## Crystals that contain zinc: band gap, volume per atom and density

We calculated the band gap, volume per atom and density of 19 crystals that contain zinc. The method was LDA, and the program was SIESTA. The mean atomic mass is given for reference. It is obtained from the formula, not from the calculations.

| crystal | structure | band gap (eV) | volume per atom (Å³) | density (g/cm³) | mean atomic mass (u) |
|---|---|---|---|---|---|
| LiZnPS4 | I-4 | 2.4 | 19.84 | 2.8 | 33.08 |
| MgZn2S3 | R3m | 2.5 | 20.13 | 3.5 | 41.87 |
| Zn2GeSnP4 | I-4 | 1.0 | 20.71 | 4.5 | 55.75 |
| Zn2PBr | R3m | 0.0 | 22.17 | 4.5 | 60.41 |
| Mg2Zn3O5 | Imm2 | 1.8 | 11.51 | 4.7 | 32.47 |
| Zn4CdSe2S3 | R3m | 1.4 | 21.22 | 4.9 | 62.81 |
| NaZnHI2 | Pmmm | 0.3 | 23.13 | 4.9 | 68.64 |
| Mg2Zn5CdO8 | Cm | 1.0 | 11.93 | 5.4 | 38.49 |
| Zn6Se5S | P3m1 | 1.6 | 21.13 | 5.4 | 68.27 |
| ZnSe2 | P6_3/mmc | 0.0 | 20.17 | 6.1 | 74.44 |
| ZnAlGa3CdO8 | R3m | 2.5 | 10.47 | 6.1 | 38.71 |
| Zn4SnTe4Se | P4mm | 0.0 | 25.21 | 6.4 | 96.96 |
| ZnHgPI | Pmm2 | 1.3 | 26.97 | 6.5 | 105.96 |
| ZnAlCd | P4mm | 0.0 | 17.18 | 6.6 | 68.26 |
| ZnSnN2 | R3m | 0.0 | 13.33 | 6.6 | 53.03 |
| ZnHgSeS | P3m1 | 0.0 | 23.30 | 6.7 | 94.25 |
| Zn3Hg3Te5Se | P3m1 | 0.0 | 30.23 | 6.9 | 126.24 |
| ZnCoO2 | R-3m | 0.0 | 8.98 | 7.2 | 39.08 |
| Zn3Ag3Au2 | P4mm | 0.0 | 14.95 | 12.7 | 114.21 |

Of all crystals listed, Zn3Ag3Au2 has the highest density (12.7 g/cm³). LiZnPS4 has the lowest density (2.8 g/cm³). In this table, the density mostly falls as the band gap rises. A few crystals may depart from this. An example against the trend is ZnHgPI. Its band gap of 1.3 eV exceeds the 0.0 eV of Zn2PBr. Its density of 6.5 g/cm³ is nonetheless higher than that of Zn2PBr, which is 4.5 g/cm³.